**Computed gap between filled and empty levels and maximum atomic spin moment of point defects in crystals that contain hafnium**

For 10 point defects in crystals that contain hafnium, the gap between filled and empty levels and maximum atomic spin moment given below were computed with VASP at the SCAN level. The geometries used here were obtained from an earlier relaxation with r2SCAN.

| crystal | crystal structure | defect | gap between filled and empty levels (eV) | max. spin moment of an atom (μB) |
|---|---|---|---|---|
| ZrHf3O8 | P-42m | Hf vacancy (site 2 of 2), cell of 23 atoms | 1.009 | 0.68 |
| HfSnO4 | P-4m2 | V-doped, cell of 24 atoms | 0.968 | 0.97 |
| ZrHfTi2O8 | Cmm2 | 25% V | 0.728 | 0.97 |
| HfTi2VO8 | Pm | O vacancy (site 8 of 8), cell of 23 atoms | 0.621 | 0.97 |
| HfO2 | Pca2_1 | Hf vacancy, cell of 23 atoms | 0.216 | 0.77 |
| Ba2HfTiO6 | P4mm | H interstitial, cell of 31 atoms | 0.000 | 0.53 |
| ZrHfO4 | I4_1/a | Y-doped, cell of 24 atoms | 0.000 | 0.12 |
| HfSiC2 | R3m | Ta-doped, cell of 28 atoms | 0.000 | 0.11 |
| HfTiPb2O6 | I4mm | Sb-doped, cell of 40 atoms | 0.000 | 0.53 |
| HfS2 | I-42d | 10% Al | 0.000 | 0.12 |

Crystals with a larger gap between filled and empty levels tend to have a larger maximum atomic spin moment. One departure from the trend concerns the Hf vacancy in ZrHf3O8 and the O vacancy in HfTi2VO8: the gap between filled and empty levels of the Hf vacancy in ZrHf3O8 is larger (1.009 eV versus 0.621 eV), yet its maximum atomic spin moment (0.68 μB) is smaller than that of the O vacancy in HfTi2VO8 (0.97 μB).